Crystals of space group Cmc2_1 and their calculated Poisson's ratios

For 10 crystals of space group Cmc2_1, the Poisson's ratios were obtained from GFN1-xTB calculations carried out in tblite, and the results are compiled below. Unlike the other quantities, the mean atomic mass is fixed by the chemical formula and requires no calculation.

| crystal | Poisson's ratio | mean atomic mass (u) |
|---|---|---|
| In3As2P | 0.3676 | 88 |
| SiGe3Sn2 | 0.3307 | 81 |
| In3AsP2 | 0.3491 | 80 |
| Si2Ge3Sn | 0.3069 | 65 |
| Al3As2P | 0.2989 | 44 |
| Si5Sn | 0.3214 | 43 |
| B3As2N | 0.1673 | 33 |
| B3AsP2 | 0.1694 | 28 |
| B3P2N | 0.1686 | 18 |
| B3PN2 | 0.1634 | 15 |

A broad positive correlation between mean atomic mass and Poisson's ratio is observed, with a higher mean atomic mass mostly going together with a higher Poisson's ratio. An exception is provided by SiGe3Sn2 and In3AsP2: SiGe3Sn2 has the higher mean atomic mass (81 u against 80 u), yet its Poisson's ratio is lower (0.3307 against 0.3491).

The mean Poisson's ratio is 0.1672 for the 4 members that contain boron and 0.3291 for the remainder of the set. The upper end of the Poisson's ratio range is occupied by In3As2P (0.3676) and the lower end by B3PN2 (0.1634).